## Table of electron affinity and ionisation energy for films that contain potassium

This table gives the electron affinity and ionisation energy of 8 films that contain potassium as calculated with PBE in Quantum ESPRESSO 7.5.

| crystal | crystal structure | film | electron affinity (eV) | ionisation energy (eV) |
|---|---|---|---|---|
| K2PtBr6(111) | Fm-3m | 18.3 Å | 5.0 | 6.25 |
| CsKI2(110) | – | 11 Å, K at the surface | 2.1 | 5.41 |
| K2IBr(110) | P4/mmm | 11.9 Å | 2.0 | 5.24 |
| KI(110) | CsCl type | 6.1 Å | 2.0 | 5.11 |
| K6Au6Ge3Te4Se8(010) | – | 10 Å, Te at the surface | 3.7 | 5.03 |
| KInTe2(101) | I4/mcm | 8.5 Å | 3.4 | 4.76 |
| KFeSe2(001) | C2/c | 5.2 Å | 4.6 | 4.64 |
| Rb2KBi(0001) | – | 12 Å, K at the surface | 2.3 | 2.42 |

For this set of crystals, knowing the ionisation energy says little about the electron affinity.